### Results for crystals of space group P4/mmm that contain ruthenium: densities of states near the Fermi level

The table lists the densities of states near the Fermi level of 11 crystals of space group P4/mmm that contain ruthenium, which we calculate with r2SCAN+rVV10 in VASP 6.6.1. These calculations start from structures that we relax beforehand with r2SCAN. The mean atomic mass does not come from the calculations: it follows from the formula.

```
crystal     mean atomic mass (u)  DOS within 0.2 eV of the Fermi level (states/eV per atom)
Ca2ZrRuO6                  36.84                                                      0.203
Sr2ZrRuO6                  46.35                                                      0.202
Sr2RuSnO6                  49.10                                                      0.189
Ba2ZrRuO6                  56.29                                                      0.206
RbRu2BiO6                  59.26                                                      0.418
Al4CoPtRu2                 70.51                                                      0.353
NbAlRu2                    80.51                                                      0.289
ZnRu2Ge                    85.04                                                      0.974
TiTaRu2                   107.74                                                      0.860
TiTa2Ru3                  118.83                                                      0.875
TaNbRu2                   119.00                                                      0.802
```

Of all entries, ZnRu2Ge shows the highest density of states near the Fermi level (0.974 states/eV per atom) and Sr2RuSnO6 the lowest density of states near the Fermi level (0.189 states/eV per atom). In most cases, a higher mean atomic mass goes with a higher density of states near the Fermi level. The tendency does not hold for TaNbRu2 and ZnRu2Ge. Although TaNbRu2 has the higher mean atomic mass of the two, 119.00 u against 85.04 u, its density of states near the Fermi level of 0.802 states/eV per atom is lower than the 0.974 states/eV per atom of ZnRu2Ge. A second exception involves Sr2RuSnO6 and Ca2ZrRuO6: Sr2RuSnO6 has the higher mean atomic mass (49.10 u against 36.84 u), yet its density of states near the Fermi level is lower than that of Ca2ZrRuO6 (0.189 states/eV per atom against 0.203 states/eV per atom). The 3 crystals that contain tantalum have a mean density of states near the Fermi level of 0.846 states/eV per atom, the others one of 0.354 states/eV per atom. These calculations leave open whether every crystal here can be made. Some of them exist only on paper.